## Sheets that contain aluminium: band gap, mean nearest-neighbour distance and in-plane Young's modulus

Using the unnamed code and r2SCAN, the band gap, mean nearest-neighbour distance and in-plane Young's modulus were calculated for 9 sheets that contain aluminium, as listed in the table below.

```
crystal      band gap (eV)  mean nearest-neighbour distance (Å)  in-plane Young's modulus (N/m)
Al2TeSe              2.031                                2.554                              68
AlGaTe2              2.123                                2.580                              63
Al6TeSe3S2           2.280                                2.417                              77
Al2SeS               2.329                                2.382                              82
Al4Ga2Se3S3          2.430                                2.371                              81
AlGaSeS              2.505                                2.373                              81
AlClO                6.854                                2.008                             169
Al3Ga2InTe6          2.067                                2.608                              59
AlGa5Se3S3           2.607                                2.387                              82
```

Of all the crystals listed, AlClO comes out with the highest in-plane Young's modulus (169 N/m), while Al3Ga2InTe6 has the lowest (59 N/m). Crystals with a larger band gap mostly have a higher in-plane Young's modulus as well. AlGaSeS does not fit this tendency. Its band gap is larger than that of Al2SeS (2.505 eV against 2.329 eV), yet its in-plane Young's modulus is lower (81 N/m against 82 N/m). On average, the in-plane Young's modulus comes to 67 N/m for the 4 crystals that contain tellurium and to 99 N/m for the remaining ones.